## Young's modulus, density and formation energy in a set of crystals that contain oxygen

The table covers 7 crystals that contain oxygen. Its columns give the Young's modulus, density and formation energy, computed with TPSS in VASP.

```
crystal                    Young's modulus (GPa)  density (g/cm³)  formation energy (eV/atom)
PbZrO3 (cubic perovskite)                    211            7.972                       −2.50
SnPbO3 (cubic perovskite)                    224            9.102                       −1.43
HfPbO3 (cubic perovskite)                    234           10.245                       −2.60
PbTiO3 (cubic perovskite)                    259            8.229                       −2.37
WO3 (ReO3 type)                              328            6.849                       −2.05
TiSiO4 (Cmmm)                                377            4.185                       −2.85
SiGeO4 (Cmmm)                                412            5.180                       −2.20
```

The highest Young's modulus belongs to SiGeO4, with 412 GPa. The lowest Young's modulus belongs to PbZrO3, with 211 GPa. Crystals with a higher Young's modulus tend to have a lower density. The rule is not strict. HfPbO3 is an exception. Its Young's modulus is higher than that of PbZrO3 (234 GPa against 211 GPa). Yet its density is higher: 10.245 g/cm³ against 7.972 g/cm³. The mean Young's modulus is 232 GPa for the 4 crystals that contain lead, and 372 GPa for the rest.